Listed below are 12 point defects in crystals that contain germanium together with their outward shift of the neighbours, maximum shift of a host atom and defect formation energy. All values were calculated with PET-OMAD-S using UPET.

| crystal | crystal structure | defect | mean outward shift of neighbours (Å) | max. shift of a host atom (Å) | defect formation energy (eV) |
|---|---|---|---|---|---|
| Mg2GeSnO6 | R3 | Sn-on-Ge antisite, cell of 40 atoms | 0.124 | 0.163 | 0.5 |
| SrPd2Ge2 | I4/mmm | Pd-on-Ge antisite, cell of 25 atoms | 0.132 | 0.173 | 0.7 |
| Si3GeSnC3 | P3m1 | Si-on-C antisite (site 3 of 3), cell of 32 atoms | 0.228 | 0.295 | 1.6 |
| Ge5C | P3m1 | C vacancy, cell of 23 atoms | −0.216 | 1.263 | −1.7 |
| Ta2W2Si5Ge3 | Pm | Ta vacancy (next to 3 Ge and 7 Si), cell of 23 atoms | −0.052 | 0.165 | 3.2 |
| Ti5Ge3 | P6_3/mcm | Ge-on-Ti antisite (8-fold site), cell of 32 atoms | 0.039 | 0.079 | 3.9 |
| SiGe4Sn | Cm | Ge-on-Sn antisite (next to 2 Ge and 2 Si), cell of 36 atoms | −0.132 | 0.139 | −0.1 |
| PtGe2 | Pnnm | Pt-on-Ge antisite, cell of 24 atoms | 0.096 | 0.306 | 0.4 |
| HfGe2 | Cmcm | Ge-on-Hf antisite, cell of 30 atoms | 0.007 | 0.107 | 4.2 |
| Si7Ge4Sn | Cm | Sn-on-Si antisite (site 1 of 7), cell of 24 atoms | 0.151 | 0.211 | 0.5 |
| SiGe2Sn | R3m | Ge vacancy (next to 1 Si and 3 Sn), cell of 27 atoms | −0.436 | 0.519 | 1.1 |
| ZrTiSi2Ge2 | F222 | Zr-on-Ti antisite, cell of 36 atoms | 0.054 | 0.067 | −0.3 |

The defect formation energy cannot be told from the maximum shift of a host atom here, since no clear relation between the two is found. The maximum shift of a host atom of the Sn-on-Ge antisite in Mg2GeSnO6, 0.163 Å, is close to that of the Ta vacancy in Ta2W2Si5Ge3, 0.165 Å. The defect formation energy, however, is 0.5 eV for the Sn-on-Ge antisite in Mg2GeSnO6 and 3.2 eV for the Ta vacancy in Ta2W2Si5Ge3. The maximum shift of a host atom of the C vacancy in Ge5C, 1.263 Å, is the largest value in the table. At the other end, 0.067 Å is obtained for the Zr-on-Ti antisite in ZrTiSi2Ge2.